## How crystals of space group P4/mmm compare: Poisson's ratio, minimum direct gap, elastic constant C33 and bulk modulus

The table lists 8 crystals of space group P4/mmm. For each one it gives the Poisson's ratio, minimum direct gap, elastic constant C33 and bulk modulus. All values were calculated with PBE in VASP.

```
crystal,Poisson's ratio,minimum direct gap (eV),C33 (GPa),bulk modulus (GPa)
CsCdIBr2,0.298,0.59,38.2,22.02
Ba2NbAlO6,0.228,0.83,204.1,150.97
InAlN2,0.234,2.12,306.2,195.52
CsTlI2,0.339,2.85,26.5,12.75
SrHf2SnO6,0.270,2.98,331.8,165.10
HfAl2PbO6,0.245,2.99,315.3,193.42
Sr3Zr2SnO9,0.252,3.05,302.7,149.36
KLaHf2O6,0.264,3.65,349.4,166.16
```

- At the top for elastic constant C33 stands KLaHf2O6, with 349.4 GPa. At the bottom stands CsTlI2, with 26.5 GPa.
- There is a clear trend. A higher elastic constant C33 tends to come with a higher bulk modulus. A few crystals may break it.
- SrHf2SnO6 and InAlN2 go against the trend. The elastic constant C33 is 331.8 GPa for SrHf2SnO6 and 306.2 GPa for InAlN2. But the bulk modulus is 165.10 GPa for SrHf2SnO6 and 195.52 GPa for InAlN2, so it is lower for SrHf2SnO6.
- Group the crystals by whether they contain oxygen. The 5 that do have a mean elastic constant C33 of 300.7 GPa. The others have 123.6 GPa.